Each row of the table is one of 11 films with (100) faces that contain germanium, with its surface energy, mean nearest-neighbour distance and work function as obtained from r2SCAN calculations in VASP.

```
crystal,crystal structure,film,surface energy (J/m²),mean nearest-neighbour distance (Å),work function (eV)
SrPd2Ge2(100),I4/mmm,6.6 Å,0.98,2.6241,3.7
CaPd2Ge2(100),I4/mmm,8.5 Å,1.08,2.5844,4.1
Ge2Sn3(100),P4/mbm,8.0 Å,0.33,2.7850,4.2
NbWSi2Ge2(100),C2/m,16.3 Å,1.73,2.6123,4.3
TiNiGe2(100),Pmn2_1,3.9 Å,1.10,2.4393,4.6
NiPtGe2(100),Pmn2_1,5.4 Å,1.38,2.3692,4.7
Cu3Ge(100),Pmmn,6.2 Å,1.10,2.5680,4.8
WGe2(100),I4/mmm,5.0 Å,1.79,2.5420,4.8
Pt2SiGe(100),Pmn2_1,7.3 Å,1.39,2.4021,4.9
PtIrSiGe(100),Pmn2_1,10.8 Å,1.81,2.3934,4.9
PtGe(100),Pnma,11.5 Å,1.43,2.4760,4.9
```

At 1.81 J/m², the surface energy of PtIrSiGe(100) is the highest in this set, while Ge2Sn3(100) has the lowest surface energy, 0.33 J/m². The surface energy mostly follows the work function, so that a larger work function tends to come with a higher surface energy. One exception is Cu3Ge(100) compared with NbWSi2Ge2(100): its work function is larger, 4.8 eV against 4.3 eV, but its surface energy of 1.10 J/m² is lower than the 1.73 J/m² of NbWSi2Ge2(100).